The table lists 10 point defects in crystals that contain carbon. For each crystal it gives the distance to the site's neighbours and maximum gap near the Fermi level. All values were calculated with PBEsol in VASP.

```
crystal   crystal structure                                                              defect  mean distance to neighbours (Å)  max. gap near the Fermi level (eV)
NbInC2               P6_3mc                                           P-doped, cell of 32 atoms                             2.43                                 0.3
ScAlCO                 R-3m                                           P-doped, cell of 32 atoms                             2.25                                 0.3
Si3GeC4                P3m1                                                            16.7% In                             2.17                                 0.5
TiSi6C7                 R3m                                                            5.56% Al                             2.00                                 0.6
HfSiC2                 P3m1                                                             8.33% P                             2.43                                 1.0
Al2CS                   R3m                                                            14.3% As                             2.39                                 1.0
Si3SnC4                 R3m  B-doped, −0.5% biaxial strain in the (111) plane, cell of 32 atoms                             2.01                                 1.2
SiC                wurtzite                 12.5% Sb, −0.75% biaxial strain in the (0001) plane                             2.07                                 1.5
CaCdC2O6                R-3                                          Si-doped, cell of 40 atoms                             1.57                                 3.2
C                  I4_1/amd                      3.12% B, −1% biaxial strain in the (001) plane                             1.58                                 3.7
```

- The maximum gap near the Fermi level mostly falls as the distance to the site's neighbours grows. A few crystals may break this pattern.
- HfSiC2 with 8.33% P and P-doped ScAlCO go against this tendency. HfSiC2 with 8.33% P has the larger distance to the site's neighbours, 2.43 Å against 2.25 Å. Yet its maximum gap near the Fermi level is larger, 1.0 eV against 0.3 eV.
- Al2CS with 14.3% As and Si3GeC4 with 16.7% In likewise go against the tendency. The distance to the site's neighbours of Al2CS with 14.3% As (2.39 Å) is larger than that of Si3GeC4 with 16.7% In (2.17 Å). Even so, the maximum gap near the Fermi level of Al2CS with 14.3% As (1.0 eV) is larger than that of Si3GeC4 with 16.7% In (0.5 eV).